## Density and volume per atom in crystals of space group Pm-3m

Below you find the density and volume per atom of 13 crystals of space group Pm-3m. None of these values were measured. They were calculated with BLYP in the unnamed code.

| crystal | density (g/cm³) | volume per atom (Å³) |
|---|---|---|
| Ir | 17.8 | 17.9 |
| Re | 17.2 | 17.9 |
| Ru | 10.1 | 16.7 |
| Lu | 8.5 | 34.3 |
| Cr | 6.5 | 13.3 |
| Sb | 6.2 | 32.4 |
| Zr | 5.8 | 26.0 |
| Se | 5.3 | 24.6 |
| Sc | 2.8 | 27.0 |
| Sr | 2.3 | 62.4 |
| Al | 2.1 | 21.7 |
| Ca | 1.5 | 45.5 |
| K | 0.7 | 89.1 |

Let us start with the density. Ir has the highest density in the table, at 17.8 g/cm³. K has the lowest, at 0.7 g/cm³. Now compare the volume per atom with the density. Crystals with a larger volume per atom mostly have a lower density. This is a tendency, not a strict rule. Here is one exception. The volume per atom of Lu is 34.3 Å³, and that of Al is 21.7 Å³. So Lu has the larger volume per atom. But the density of Lu is higher: 8.5 g/cm³, compared with 2.1 g/cm³ for Al. Density depends on two things. One is the mean atomic mass. The other is the volume per atom. For Lu, the volume per atom is larger than for Al. But the mean atomic mass is also larger, 174.97 u against 26.98 u. That larger mass is why Lu is the denser crystal.